Computed volume per atom and lattice parameter b of some crystals of space group Pm that contain sulfur

For 12 crystals of space group Pm that contain sulfur, the following table gives the volume per atom and lattice parameter b. All values were calculated with PBE+D3(BJ), using VASP 6.6.1.

| crystal | volume per atom (Å³) | b (Å) |
|---|---|---|
| WMo3TeS7 | 18.5 | 3.19 |
| Re3MoSe3S5 | 18.1 | 3.10 |
| Nb2Pt2Se7S | 20.3 | 3.54 |
| Hf2Sn2Te3Se2S3 | 26.6 | 3.73 |
| Zr4Te3S5 | 24.7 | 3.71 |
| In4Te2SeS | 31.9 | 4.14 |
| Mo2SeS3 | 17.9 | 3.19 |
| Sn4TeSe5S2 | 25.6 | 3.82 |
| PdPtTe2SeS | 20.9 | 3.88 |
| ReW3Te4S4 | 21.3 | 3.32 |
| Sb8Te3Se2S7 | 26.1 | 3.96 |
| NbW3Se5S3 | 19.2 | 3.27 |

As a rule, though not always, the crystals whose volume per atom is larger are also those whose lattice parameter b is larger. Not every pair fits, however. For Hf2Sn2Te3Se2S3 and PdPtTe2SeS the volume per atom is 26.6 Å³ and 20.9 Å³, and the lattice parameter b is 3.73 Å and 3.88 Å, so the larger volume per atom here goes with the smaller lattice parameter b. The largest volume per atom in the table belongs to In4Te2SeS, at 31.9 Å³, and the smallest to Mo2SeS3, at 17.9 Å³.